Fermi velocity, density and bulk modulus for a set of crystals of two elements

The following values of the Fermi velocity, density and bulk modulus refer to 13 crystals of two elements and were obtained from LDA calculations performed with GPAW. The volumes obtained with LDA typically fall short of measured ones by a small amount. The densities are correspondingly slightly too high.

| crystal | structure | mean Fermi velocity (×10⁵ m/s) | density (g/cm³) | bulk modulus (GPa) |
|---|---|---|---|---|
| ZrGe | rock salt | 4.758 | 7.048 | 126 |
| LiZn | CsCl type | 11.117 | 4.539 | 46 |
| HfCu | CsCl type | 2.763 | 12.724 | 154 |
| CdAg | CsCl type | 14.784 | 10.569 | 115 |
| LiZn | Fd-3m | 10.311 | 4.571 | 56 |
| CdAu3 | Cu3Au type | 11.771 | 17.025 | 165 |
| Hg2Pd | P4/mmm | 7.842 | 13.443 | 102 |
| SiGe | NiAs type | 10.981 | 4.813 | 86 |
| HfN | rock salt | 11.120 | 14.342 | 310 |
| ZrAs | rock salt | 7.483 | 7.160 | 136 |
| LiAu3 | Cu3Au type | 7.361 | 15.866 | 145 |
| CeTe | CsCl type | 1.007 | 8.432 | 68 |
| GaAs | rock salt | 9.790 | 6.562 | 91 |

Taken as a whole, the data suggest that a higher bulk modulus is usually accompanied by a higher density. ZrAs and Hg2Pd illustrate that the relation is not strict: ZrAs has the higher bulk modulus of the two (136 GPa against 102 GPa), yet the lower density (7.160 g/cm³ against 13.443 g/cm³). The bulk modulus ranges from 46 GPa for LiZn (CsCl type) to 310 GPa for HfN.